Calculated density and volume per atom of crystals of two elements

The table below holds the density and volume per atom of 10 crystals of two elements, obtained from HISS calculations performed in the unnamed code. The column of mean atomic mass is derived from the formula alone.

```
crystal           density (g/cm³)  mean atomic mass (u)  volume per atom (Å³)
LiPt8 (I4/mmm)             19.899                 174.2                 14.53
Ir3Ge (I4/mcm)             19.412                 162.3                 13.89
PtBi2 (Pa-3)               13.514                 204.3                 25.11
NiTe (NiAs type)            8.745                  93.1                 17.69
RuSi (Pnma)                 8.214                  64.6                 13.05
PdSe2 (Pa-3)                7.361                  88.1                 19.88
MoSi2 (I4/mmm)              6.449                  50.7                 13.06
GaN (wurtzite)              6.242                  41.9                 11.14
VC (rock salt)              6.128                  31.5                  8.53
NbSi2 (Fddd)                5.736                  49.7                 14.39
```

PtBi2 has the largest volume per atom in the table at 25.11 Å³, while VC has the smallest at 8.53 Å³. Crystals with a higher mean atomic mass tend to have a larger volume per atom as well. The trend does not hold for LiPt8 and PdSe2. Although the mean atomic mass of LiPt8 is higher (174.2 u versus 88.1 u), its volume per atom, 14.53 Å³, is smaller than that of PdSe2, 19.88 Å³.